Formation energy, density, band gap and volume per atom across crystals that contain zinc

The table below lists 7 crystals that contain zinc with their formation energy, density, band gap and volume per atom, all of them calculated with rVV10 in VASP.

```
crystal          formation energy (eV/atom)  density (g/cm³)  band gap (eV)  volume per atom (Å³)
ZnSnS2 (P-6m2)                        -0.54            3.688          0.447                  27.9
ZnSnS2 (Pm)                           -0.60            3.973          0.000                  25.9
ZnS (R3m)                             -0.92            3.978          1.786                  20.3
ZnSiSe3 (R-3)                         -0.31            4.856          0.288                  22.6
Zn2SiGeSe6 (R3)                       -0.27            5.044          0.000                  23.2
ZnCoSe2 (P-4m2)                       -0.19            5.356          0.433                  21.9
ZnPbTe2 (P3m1)                        -0.26            5.819          0.336                  37.6
```

The density and the formation energy go the same way on the whole, in that the higher the one, the higher the other, as a rule rather than without fail. The tendency does not hold for every pair. ZnS has the higher density (3.978 g/cm³ against 3.688 g/cm³ for ZnSnS2 (P-6m2)), yet its formation energy of -0.92 eV/atom is lower than that of ZnSnS2 (P-6m2), at -0.54 eV/atom. The mean density is 3.880 g/cm³ for the 3 crystals that contain sulfur and 5.269 g/cm³ for all the rest. ZnPbTe2 comes out with the highest density in the table, 5.819 g/cm³, while ZnSnS2 (P-6m2) has the lowest, 3.688 g/cm³. With densities of 3.973 g/cm³ and 3.978 g/cm³, ZnSnS2 (Pm) and ZnS are practically level, while their formation energies, -0.60 eV/atom and -0.92 eV/atom, differ clearly.